### Mean nearest-neighbour distance and band gap for a set of crystals that contain hydrogen

The table below lists the mean nearest-neighbour distance and band gap of 11 crystals that contain hydrogen, all calculated at the r2SCAN+rVV10 level with VASP.

```
crystal    structure  mean nearest-neighbour distance (Å)  band gap (eV)
RbH        rock salt                                 2.98           3.24
BaHCl         P4/nmm                                 2.83           3.66
Rb2PtH4       I4/mmm                                 2.02           2.84
Na2PtH4       I4/mmm                                 1.88           2.50
SiHCl2        P2_1/c                                 1.76           4.98
SnPHO3            Cc                                 1.59           3.72
PdP6H12O4       C2/m                                 1.47           0.00
H2C4SN        P2_1/c                                 1.27           3.03
NiH2O2          P3m1                                 1.16           2.16
PdH12N6O4       C2/m                                 1.12           0.17
HC             P-3m1                                 1.11           3.89
```

The band gap ranges from 0.00 eV for PdP6H12O4 to 4.98 eV for SiHCl2. One looks in vain here for a systematic link between the band gap and the mean nearest-neighbour distance.